**Oxygen interstitials: maximum shift of a host atom and gap between filled and empty levels**

This screening covers 11 oxygen interstitials. For each crystal, the maximum shift of a host atom and gap between filled and empty levels were computed at the PBEsol level using the unnamed plane-wave code.

```
crystal    crystal structure                            defect  max. shift of a host atom (Å)  gap between filled and empty levels (eV)
Sr3GeO5                P-43m  O interstitial, cell of 37 atoms                           0.14                                       2.4
BaCuN                   C2/c  O interstitial, cell of 37 atoms                           0.28                                       0.0
Ca2AuN                P2_1/m  O interstitial, cell of 33 atoms                           0.36                                       0.0
Ga2InP3                I-4m2  O interstitial, cell of 31 atoms                           0.47                                       1.1
Pb3Te2S               I4/mmm  O interstitial, cell of 31 atoms                           0.54                                       0.0
Si2N2O                Cmc2_1  O interstitial, cell of 31 atoms                           0.66                                       4.4
ThHfSi2O8              I-4m2  O interstitial, cell of 37 atoms                           0.69                                       4.1
SrN6                    Fddd  O interstitial, cell of 57 atoms                           0.75                                       2.3
LuScSi2O7                 C2  O interstitial, cell of 34 atoms                           0.96                                       4.4
Cd6SnO8                Fm-3m  O interstitial, cell of 31 atoms                           1.08                                       0.0
MgMn4O6                  P-1  O interstitial, cell of 34 atoms                           1.26                                       0.2
```

Of all crystals listed, the O interstitial in MgMn4O6 has the largest maximum shift of a host atom (1.26 Å). The O interstitial in Sr3GeO5 has the smallest maximum shift of a host atom (0.14 Å). No clear trend links the maximum shift of a host atom to the gap between filled and empty levels here. The mean maximum shift of a host atom is 0.80 Å for the 6 crystals that contain oxygen. It is 0.48 Å for all other crystals listed.